For 8 crystals of space group P-6m2, the minimum direct gaps were calculated with LDA using PySCF, and the results are given in the following table. The structures used here had previously been relaxed with rVV10. Unlike the other columns, the mean atomic mass was taken from the formula rather than calculated.

```
crystal,minimum direct gap (eV),mean atomic mass (u)
YPbSbI2,0.42,134.3
YPbAsI2,0.62,125.0
WMo3Te8,0.76,124.4
YPbPI2,0.76,116.2
W3MoSe8,1.09,106.6
WMo3S8,1.34,60.7
AlN,2.09,20.5
BN,4.25,12.4
```

The minimum direct gap and the mean atomic mass generally moved in opposite directions: a larger minimum direct gap mostly went with a lower mean atomic mass. The minimum direct gap ranged from 0.42 eV for YPbSbI2 to 4.25 eV for BN.

The minimum direct gap decreased steadily along the series YPbPI2 0.76 eV, YPbAsI2 0.62 eV, YPbSbI2 0.42 eV, in which a single element was replaced by the one below it in the same group. A mean minimum direct gap of 0.60 eV was found for the 3 crystals that contain lead, against 1.91 eV for the rest.